### Calculation results for films that contain selenium, ionisation energy, minimum direct gap and electron affinity

Quantum ESPRESSO 7.5 was used with PBE to calculate the ionisation energy, minimum direct gap and electron affinity of 16 films that contain selenium. The table gives the results.

| crystal | crystal structure | film | ionisation energy (eV) | minimum direct gap (eV) | electron affinity (eV) |
|---|---|---|---|---|---|
| BeSe(11-20) | – | 11 Å, Se at the surface | 6.029 | 3.1 | 2.9 |
| CsBSe3(001) | P2_1/c | 6.1 Å | 4.503 | 1.5 | 3.0 |
| Zn4TeSeS2(010) | Cm | 4.0 Å | 5.837 | 2.6 | 3.2 |
| Mg2SeS(11-20) | R3m | 8.3 Å | 6.255 | 2.9 | 3.4 |
| MgZnSeS(11-20) | P3m1 | 8.1 Å | 6.176 | 2.6 | 3.6 |
| CuBiSeO(100) | P4/nmm | 7.9 Å | 4.249 | 0.5 | 3.8 |
| MgCd4Se5(11-20) | R3m | 4.4 Å | 5.857 | 2.0 | 3.8 |
| Pb5Se2S3(100) | Imm2 | 6.4 Å | 4.579 | 0.8 | 3.9 |
| AlCuSe2(110) | I-42d | 8.0 Å | 5.321 | 1.6 | 3.9 |
| MgCdSe2(11-20) | P3m1 | 8.6 Å | 6.058 | 2.0 | 4.0 |
| Cd2TeSe(10-10) | – | 8 Å, Te at the surface | 5.077 | 1.0 | 4.1 |
| Cd4Te3Se(010) | Cm | 11.5 Å | 5.416 | 1.3 | 4.1 |
| Cd5SeS4(11-20) | R3m | 6.3 Å | 5.837 | 1.7 | 4.2 |
| Cd5Se2S3(11-20) | R3m | 6.4 Å | 5.787 | 1.6 | 4.2 |
| Hf2SeO3(100) | – | 10 Å, Se at the surface | 5.683 | 1.0 | 4.7 |
| Hg2SeS(11-20) | P3m1 | 8.7 Å | 5.610 | 0.9 | 4.8 |

Where the ionisation energy is higher, the minimum direct gap is mostly larger too. Hg2SeS(11-20) and CsBSe3(001) break the tendency. With 5.610 eV, the ionisation energy of Hg2SeS(11-20) is higher than the 4.503 eV of CsBSe3(001). Its minimum direct gap, 0.9 eV, is smaller than the 1.5 eV of CsBSe3(001). Another counterexample is Hf2SeO3(100) compared with AlCuSe2(110). Hf2SeO3(100) has the higher ionisation energy (5.683 eV vs. 5.321 eV). Its minimum direct gap is smaller (1.0 eV vs. 1.6 eV). 4 crystals in the table contain magnesium. Their mean minimum direct gap is 2.4 eV. The others average 1.5 eV. In minimum direct gap, BeSe(11-20) leads the table with 3.1 eV. CuBiSeO(100) comes last with 0.5 eV.